The table lists 7 point defects in crystals that contain platinum. For each, the distance to the site's neighbours and change in volume per atom come from LDA calculations run in SIESTA.

```
crystal   crystal structure                                            defect  mean distance to neighbours (Å)  change in volume (%)
PtN2                   Pa-3                        Au-doped, cell of 24 atoms                            2.141                   1.8
TiPtS4                P-3m1                        Ga-doped, cell of 24 atoms                            2.451                  -0.1
NiCu9Pt2             P4/mmm                                          5.56% Au                            2.558                   2.3
PtTeS                  P3m1                                          11.1% Sb                            2.619                   3.0
NiPt3            Cu3Au type                                          16.7% Zn                            2.666                  -2.3
PtSnS4                 P2/m  25% As, −2.25% biaxial strain in the (001) plane                            2.692                   2.7
PtBi2                  Pa-3                                          12.5% Zn                            2.814                   0.8
```

Across these crystals, the change in volume per atom says little about the distance to the site's neighbours. PtBi2 with 12.5% Zn has the largest distance to the site's neighbours in the table (2.814 Å). The smallest distance to the site's neighbours belongs to Au-doped PtN2 (2.141 Å).